### Elastic constant C11 and Debye temperature for a set of crystals that contain indium

Below are the elastic constant C11 and Debye temperature of 7 crystals that contain indium. The values come from optB86b-vdW calculations done in VASP 6.6.1, not from measurement. The mean atomic mass is listed for reference and follows from the formula, not from any calculation.

```
crystal    structure  mean atomic mass (u)  C11 (GPa)  elastic Debye temperature (K)
InSb     zinc blende                   118       56.1                         186.12
ScIn3     Cu3Au type                    97       95.1                         217.24
InAs     zinc blende                    95       72.4                         229.62
In4PN3         P-43m                    67      137.0                         325.91
InN        rock salt                    64      272.4                         487.61
InN      zinc blende                    64      162.9                         361.01
Sc2InN3        P-3m1                    41      390.9                         667.14
```

As a rule, the Debye temperature tends to be higher where the elastic constant C11 is higher. Compare ScIn3 and InAs: ScIn3 has a higher elastic constant C11, 95.1 GPa against 72.4 GPa, and still its Debye temperature of 217.24 K is lower than the 229.62 K of InAs. At the top of the range in elastic constant C11 sits Sc2InN3 with 390.9 GPa, and at the bottom InSb with 56.1 GPa.